Table of change in volume per atom and density of states near the Fermi level for point defects in crystals that contain molybdenum

Listed here are 6 point defects in crystals that contain molybdenum with their change in volume per atom and density of states near the Fermi level, as calculated with PBE in the unnamed plane-wave code.

| crystal | crystal structure | defect | change in volume (%) | DOS within 0.4 eV of the Fermi level (states/eV per atom) |
|---|---|---|---|---|
| WMo4 | C2/m | 12.5% Ta | 1.35 | 0.54 |
| TaMoN2 | P-3m1 | 4.17% P | 2.21 | 0.42 |
| Al2Mo | P4/mmm | Ta-doped, cell of 36 atoms | 0.82 | 0.44 |
| ZrWMo2Si4 | Pmm2 | Sc-doped, cell of 32 atoms | 1.15 | 0.47 |
| NbMo3C2N2 | P3m1 | O-doped, +1.2% biaxial strain in the (0001) plane, cell of 32 atoms | 0.19 | 0.33 |
| Al5Mo | R-3c | Cd-doped, cell of 36 atoms | 1.28 | 0.23 |

The density of states near the Fermi level ranges from 0.23 states/eV per atom for Cd-doped Al5Mo to 0.54 states/eV per atom for WMo4 with 12.5% Ta. Knowing the change in volume per atom of a crystal in this table tells little about its density of states near the Fermi level.